# Point defects in crystals that contain fluorine, with calculated maximum gap near the Fermi level and outward shift of the neighbours

Calculations with r2SCAN+rVV10 in the unnamed code gave the maximum gap near the Fermi level and outward shift of the neighbours of the 10 point defects in crystals that contain fluorine listed here.

| crystal | crystal structure | defect | max. gap near the Fermi level (eV) | mean outward shift of neighbours (Å) |
|---|---|---|---|---|
| RbMgF3 | cubic perovskite | Mg vacancy, cell of 39 atoms | 8.4 | 0.118 |
| Cs2SiF6 | Fm-3m | Cs vacancy, cell of 35 atoms | 8.3 | 0.056 |
| KMgF3 | cubic perovskite | F vacancy, cell of 39 atoms | 5.6 | −0.004 |
| Tl2SiF6 | Fm-3m | F vacancy, cell of 35 atoms | 3.5 | 0.091 |
| LaOF | R-3m | F vacancy, cell of 23 atoms | 3.0 | −0.008 |
| KNiF3 | cubic perovskite | Ni vacancy, cell of 39 atoms | 1.8 | 0.182 |
| CdPbPF | P4/nmm | Pb vacancy, cell of 31 atoms | 1.2 | 0.178 |
| MnF2 | P4_2/mnm | F vacancy, cell of 23 atoms | 0.9 | −0.121 |
| PdAs2F12 | P-1 | As vacancy, cell of 29 atoms | 0.7 | 0.155 |
| MnNiF6 | R-3 | Mn-on-Ni antisite, cell of 32 atoms | 0.6 | −0.003 |

In these data, the outward shift of the neighbours did not follow the maximum gap near the Fermi level in any recognisable way. The Mg vacancy in RbMgF3 showed the largest maximum gap near the Fermi level in the table (8.4 eV), while the smallest maximum gap near the Fermi level, 0.6 eV, was found for the Mn-on-Ni antisite in MnNiF6.